For 6 crystals of space group R-3m that contain oxygen, refractive index, lattice parameter a and density were calculated with r2SCAN+D3(BJ) using the unnamed code. The results are listed below. The mean atomic mass is not a calculated result. It follows from the formula.

```json
[
  {"crystal": "ScAuO2", "mean atomic mass (u)": 68.5, "long-wavelength refractive index": 2.588, "a (Å)": 3.2198, "density (g/cm³)": 8.336},
  {"crystal": "CuScO2", "mean atomic mass (u)": 35.1, "long-wavelength refractive index": 2.353, "a (Å)": 3.2002, "density (g/cm³)": 4.640},
  {"crystal": "AlGaAg2O4", "mean atomic mass (u)": 47.1, "long-wavelength refractive index": 2.334, "a (Å)": 2.9183, "density (g/cm³)": 6.880},
  {"crystal": "AlAgO2", "mean atomic mass (u)": 41.7, "long-wavelength refractive index": 2.307, "a (Å)": 2.8671, "density (g/cm³)": 6.366},
  {"crystal": "Cs2O", "mean atomic mass (u)": 93.9, "long-wavelength refractive index": 2.018, "a (Å)": 4.1613, "density (g/cm³)": 4.768},
  {"crystal": "LiScO2", "mean atomic mass (u)": 21.0, "long-wavelength refractive index": 1.859, "a (Å)": 3.1822, "density (g/cm³)": 2.824}
]
```

Crystals with a higher refractive index mostly have a higher density as well. An exception: CuScO2 has a refractive index of 2.353 against 2.307 for AlAgO2, so the higher value, but a density of 4.640 g/cm³ against 6.366 g/cm³, which is lower. The highest refractive index in the table belongs to ScAuO2 at 2.588, the lowest to LiScO2 at 1.859.